# Crystals that contain germanium compared by effective electron mass and minimum direct gap

We calculate the effective electron mass and minimum direct gap of 9 crystals that contain germanium with PBE+U, using SIESTA, and collect the results in the table below. Before these calculations, the crystal structures are relaxed with PBEsol.

| crystal | electron mass (mₑ) | minimum direct gap (eV) |
|---|---|---|
| ZrGeO4 (P-42_1m) | 0.8 | 2.44 |
| Mg2GeO4 (P-3m1) | 0.4 | 3.49 |
| Sr2TiGeO6 (Fm-3m) | 0.5 | 3.03 |
| GeSnO4 (P-42_1m) | 0.2 | 0.75 |
| HfGeO4 (Cmmm) | 0.3 | 1.54 |
| Zr2GeO6 (C222) | 0.7 | 4.72 |
| HfGeSn2O8 (Pm) | 0.3 | 2.01 |
| HfGeO4 (P-42_1m) | 0.4 | 2.42 |
| Ti2GeO6 (C222) | 1.4 | 4.11 |

Of all crystals listed, Zr2GeO6 shows the largest minimum direct gap, at 4.72 eV, while GeSnO4 shows the smallest, at 0.75 eV. The data show a broad trend in which the effective electron mass is larger where the minimum direct gap is larger. Mg2GeO4 departs from this trend: its minimum direct gap is larger than that of ZrGeO4 (3.49 eV against 2.44 eV), yet its effective electron mass is smaller (0.4 mₑ against 0.8 mₑ).